**Calculated volume per atom and density for crystals that contain sulfur**

The volume per atom and density of 9 crystals that contain sulfur were calculated with r2SCAN, using VASP 6.6.1, and are given in the table.

| crystal | volume per atom (Å³) | density (g/cm³) |
|---|---|---|
| Rb2S3 (Cmc2_1) | 30.7 | 2.89 |
| GaInS3 (C2/m) | 21.8 | 4.27 |
| TeS3 (R-3c) | 21.6 | 4.30 |
| Ga3SbS4 (I4/mmm) | 19.7 | 4.83 |
| Cd4SnS5 (R-3m) | 21.2 | 5.72 |
| BaSnSO6 (F-43m) | 12.1 | 5.84 |
| Co2SO (P-6m2) | 10.2 | 6.72 |
| SnPb5S6 (C2/m) | 26.3 | 7.08 |
| CdHg3Te3S (Pmm2) | 33.0 | 7.11 |

The highest density belongs to CdHg3Te3S (7.11 g/cm³), the lowest density to Rb2S3 (2.89 g/cm³). Sorting by volume per atom gives no clear trend in density. Density follows from two numbers: mean atomic mass and volume per atom. Their ratio, in u per Å³, times 1.6605 is the density in g/cm³.